**Band gap and net spin moment per atom of crystals of space group Pm that contain oxygen**

The following 13 crystals of space group Pm that contain oxygen are listed with their band gap and net spin moment per atom, as calculated with r2SCAN in the unnamed program. The mean atomic mass in the table is not a result of the calculations but follows directly from the chemical formula.

```json
[
  {"crystal": "GdLu4Y3O12", "band gap (eV)": 4.33, "net moment per atom (μB)": 0.350, "mean atomic mass (u)": 65.8},
  {"crystal": "HfTi2TaO8", "band gap (eV)": 0.00, "net moment per atom (μB)": 0.083, "mean atomic mass (u)": 48.6},
  {"crystal": "Gd3YSc4O12", "band gap (eV)": 4.51, "net moment per atom (μB)": 1.050, "mean atomic mass (u)": 46.6},
  {"crystal": "GdY3Ga4O12", "band gap (eV)": 4.76, "net moment per atom (μB)": 0.350, "mean atomic mass (u)": 44.7},
  {"crystal": "HfTi2RuO8", "band gap (eV)": 0.25, "net moment per atom (μB)": 0.167, "mean atomic mass (u)": 41.9},
  {"crystal": "MgCdCu2O4", "band gap (eV)": 0.00, "net moment per atom (μB)": 0.250, "mean atomic mass (u)": 41.0},
  {"crystal": "GdY3Sc4O12", "band gap (eV)": 4.73, "net moment per atom (μB)": 0.350, "mean atomic mass (u)": 39.8},
  {"crystal": "HfV3O8", "band gap (eV)": 0.33, "net moment per atom (μB)": 0.250, "mean atomic mass (u)": 38.3},
  {"crystal": "GdY3Al4O12", "band gap (eV)": 5.06, "net moment per atom (μB)": 0.350, "mean atomic mass (u)": 36.2},
  {"crystal": "Mg2ZnCuO4", "band gap (eV)": 0.00, "net moment per atom (μB)": 0.125, "mean atomic mass (u)": 30.2},
  {"crystal": "Mg2ZnNiO4", "band gap (eV)": 0.63, "net moment per atom (μB)": 0.250, "mean atomic mass (u)": 29.6},
  {"crystal": "Li4MnFe3As4O16", "band gap (eV)": 0.72, "net moment per atom (μB)": 0.607, "mean atomic mass (u)": 28.8},
  {"crystal": "Li4Mn3FeAs4O16", "band gap (eV)": 0.74, "net moment per atom (μB)": 0.679, "mean atomic mass (u)": 28.7}
]
```

As a rule, the crystals with the larger net spin moment per atom are also those whose band gap is larger. Li4Mn3FeAs4O16 and GdY3Ga4O12 go against this tendency. The net spin moment per atom of Li4Mn3FeAs4O16 is larger (0.679 μB against 0.350 μB), while its band gap is smaller: 0.74 eV against 4.76 eV.

Gd3YSc4O12 is another exception: it has the larger net spin moment per atom (1.050 μB against 0.350 μB for GdY3Al4O12), yet its band gap is smaller, at 4.51 eV compared with 5.06 eV. The 3 crystals that contain hafnium have a mean net spin moment per atom of 0.167 μB, compared with 0.436 μB for the others. The largest net spin moment per atom in the table belongs to Gd3YSc4O12 (1.050 μB), the smallest to HfTi2TaO8 (0.083 μB).